The lattice parameter c and mean nearest-neighbour distance of crystals of the WC type

The table below lists the lattice parameter c and mean nearest-neighbour distance of 9 crystals of the WC type. All values were calculated with r2SCAN in the unnamed code.

```json
[
  {"crystal": "InHg", "c (Å)": 4.81, "mean nearest-neighbour distance (Å)": 3.1516},
  {"crystal": "LuTe", "c (Å)": 3.97, "mean nearest-neighbour distance (Å)": 3.0493},
  {"crystal": "TiTe", "c (Å)": 3.63, "mean nearest-neighbour distance (Å)": 2.7933},
  {"crystal": "TiSe", "c (Å)": 3.38, "mean nearest-neighbour distance (Å)": 2.5981},
  {"crystal": "TiS", "c (Å)": 3.21, "mean nearest-neighbour distance (Å)": 2.4766},
  {"crystal": "MoB", "c (Å)": 2.98, "mean nearest-neighbour distance (Å)": 2.2692},
  {"crystal": "InN", "c (Å)": 2.92, "mean nearest-neighbour distance (Å)": 2.3609},
  {"crystal": "TiO", "c (Å)": 2.82, "mean nearest-neighbour distance (Å)": 2.1461},
  {"crystal": "MoC", "c (Å)": 2.82, "mean nearest-neighbour distance (Å)": 2.1931}
]
```

Where the lattice parameter c is larger, the mean nearest-neighbour distance is usually larger too. The tendency does not hold for MoB and InN. Although the lattice parameter c is larger for MoB, at 2.98 Å compared with 2.92 Å, its mean nearest-neighbour distance of 2.2692 Å is smaller than the 2.3609 Å of InN.